The table below lists the defect formation energy and maximum shift of a host atom of 10 point defects in crystals that contain phosphorus, all calculated with PBE in the unnamed plane-wave code.

| crystal | crystal structure | defect | defect formation energy (eV) | max. shift of a host atom (Å) |
|---|---|---|---|---|
| Ta2AsP | Imm2 | Ta interstitial, cell of 37 atoms | 6.9 | 0.447 |
| ZnSnP2 | P-4m2 | Sn vacancy, cell of 31 atoms | 4.4 | 0.064 |
| Al2GaIn2P5 | Pm | In vacancy (site 4 of 4), cell of 39 atoms | 4.0 | 0.324 |
| GaAlP2 | Pmn2_1 | Al interstitial, cell of 33 atoms | 3.8 | 0.141 |
| AlIn3P4 | P-43m | In-on-P antisite, cell of 32 atoms | 3.1 | 0.310 |
| AlInAsP | R3m | As interstitial, cell of 33 atoms | 2.8 | 0.689 |
| AlGaPN | P3m1 | P interstitial, +0.8% biaxial strain in the (0001) plane, cell of 33 atoms | 2.5 | 1.013 |
| Co3Ni3P4 | Pmm2 | Ni vacancy (11-fold site), cell of 29 atoms | 1.2 | 0.056 |
| WP | Pnma | H interstitial, cell of 33 atoms | 1.0 | 0.057 |
| Ga3As2P | P3m1 | O interstitial, −0.75% biaxial strain in the (0001) plane, cell of 25 atoms | −1.3 | 0.474 |

The defect formation energy is highest for the Ta interstitial in Ta2AsP, at 6.9 eV, and lowest for the O interstitial in Ga3As2P, at −1.3 eV. In this set of crystals, knowing the maximum shift of a host atom tells us little about the defect formation energy. In what follows the defects are neutral, and the energies assume that atoms are exchanged with the pure elements.